Net spin moment per atom and band gap of crystals that contain oxygen

The table below gives the net spin moment per atom and band gap of 7 crystals that contain oxygen, calculated with BLYP in Quantum ESPRESSO. These calculations start from structures that had already been relaxed with r2SCAN. The mean atomic mass is not a result of the calculations. It follows directly from the formula.

```
crystal,structure,mean atomic mass (u),net moment per atom (μB),band gap (eV)
FeRuBi2O6,Cm,67,0.583,0.00
ZrFePbBiO6,Imm2,66,0.500,0.81
ZrTiFe2Pb2Bi2O12,C2,64,0.500,0.74
TiFePbBiO6,Imm2,62,0.500,0.70
TaVO4,I4_1md,49,0.333,0.00
CoRh2O4,spinel,47,0.000,0.40
VO,P-62m,33,0.457,0.00
```

As a rule, the mean atomic mass is higher where the net spin moment per atom is larger, though the trend is not strict. The trend does not hold for VO and TaVO4. Although VO has a larger net spin moment per atom (0.457 μB versus 0.333 μB), its mean atomic mass is lower, at 33 u compared with 49 u. Of the crystals listed, 4 contain bismuth. Their mean net spin moment per atom is 0.521 μB, compared with 0.263 μB for the others. The net spin moment per atom is largest for FeRuBi2O6 and smallest for CoRh2O4, with values of 0.583 μB and 0.000 μB. The calculations do not settle whether these crystals can all be made, and some are purely hypothetical.